For 11 crystals of space group R3m, the band gaps were calculated with LDA using FLEUR and are given below. The crystal structures were relaxed beforehand with PBEsol. The mean atomic mass is derived from the composition and does not depend on the calculations.

| crystal | mean atomic mass (u) | band gap (eV) |
|---|---|---|
| InAlSb2 | 96 | 0.25 |
| GeTe | 100 | 0.43 |
| HfTaC | 124 | 0.00 |
| CrAgTeSe | 92 | 0.00 |
| Zn4PbSe5 | 86 | 0.57 |
| AgBiTe2 | 143 | 0.30 |
| Sc2AlBN4 | 23 | 0.00 |
| MnZnS2 | 46 | 0.00 |
| ZnCdSeS | 72 | 0.93 |
| ZnAlSbSe | 73 | 0.00 |
| YGa2InN4 | 50 | 0.83 |

A plot of the mean atomic mass against the band gap would show no clear trend for this set.